## Calculated minimum optical phonon frequency, shear modulus and formation energy for crystals that contain iron

The following table gathers the minimum optical phonon frequency, shear modulus and formation energy of 21 crystals that contain iron. All values come from calculations with PET-OMat-S, carried out in UPET.

```
crystal,structure,min. optical phonon at Γ (cm⁻¹),shear modulus (GPa),formation energy (eV/atom)
MgFeSe2,Cm,47,14.21,-0.58
AlFe6SbN2,Fm-3m,48,94.54,-0.12
MnFe7CoNi5,P4mm,48,80.80,-0.03
FeCoPt2,Cmmm,52,92.60,-0.18
Fe5Ni4Pt,P4/mmm,58,90.92,-0.07
Mn2FeTe3,R32,63,24.90,-0.03
Fe2Ni2Pt3Ir,Pmmm,80,97.94,-0.16
Fe2Pd3Pt3,P-4m2,81,72.01,-0.17
La2FeRuSi2,P-4m2,88,34.06,-0.66
Zr2FeCu3,R-3m,88,42.98,-0.09
MnFe2Ni3Pd2,Pmm2,98,67.18,-0.06
MnFeNi2P2,Pmn2_1,102,64.43,-0.53
Fe2Ni3Pd2Ru,Pmm2,120,83.23,0.05
Fe6GeAs,R-3m,125,67.10,-0.07
Al3Fe4,I4/mmm,129,63.38,-0.23
ScHfFe4,F-43m,139,69.12,-0.30
MnFeNi,I4mm,160,66.26,0.02
FeCo3Si3Ge,R3,167,104.04,-0.47
Fe4Si3Ge,R3,171,122.74,-0.38
Fe2CoNi,I-4m2,182,41.71,0.01
MnFeCoSn,F-43m,200,70.71,-0.02
```

Within this set of crystals, the minimum optical phonon frequency and the formation energy vary without any clear connection between them.